# Reading a table of crystals that contain aluminium: minimum direct gap and elastic constant C44

Consider the following 7 crystals that contain aluminium. Their minimum direct gap and elastic constant C44 were calculated using VASP at the SCAN level, and the results are given in the table.

| crystal | minimum direct gap (eV) | C44 (GPa) |
|---|---|---|
| YAlO3 (R32) | 4.9 | 80.8 |
| AlSb (wurtzite) | 1.3 | 25.8 |
| Al2GaAsP2 (I-4m2) | 2.0 | 66.4 |
| Al2InAsP2 (I-4m2) | 2.1 | 28.7 |
| CaZrAl2O6 (P4/mmm) | 2.8 | 155.3 |
| MgZrAl2O6 (P4/mmm) | 3.1 | 94.0 |
| AlAs (wurtzite) | 2.2 | 35.6 |

No crystal in the table exceeds the elastic constant C44 of CaZrAl2O6, which is 155.3 GPa, and none falls below that of AlSb, which is 25.8 GPa. Crystals with a larger minimum direct gap tend, on the whole, to have a higher elastic constant C44 as well. This does not hold for every pair. Although the minimum direct gap of YAlO3 (4.9 eV) is larger than that of CaZrAl2O6 (2.8 eV), the elastic constant C44 of YAlO3 is lower: 80.8 GPa against 155.3 GPa. If we group together the 3 crystals that contain oxygen, their elastic constants C44 average 110.0 GPa. The other crystals average 39.1 GPa.

It should be borne in mind that such calculations cannot tell us whether every one of these crystals can be made. Some exist only on paper.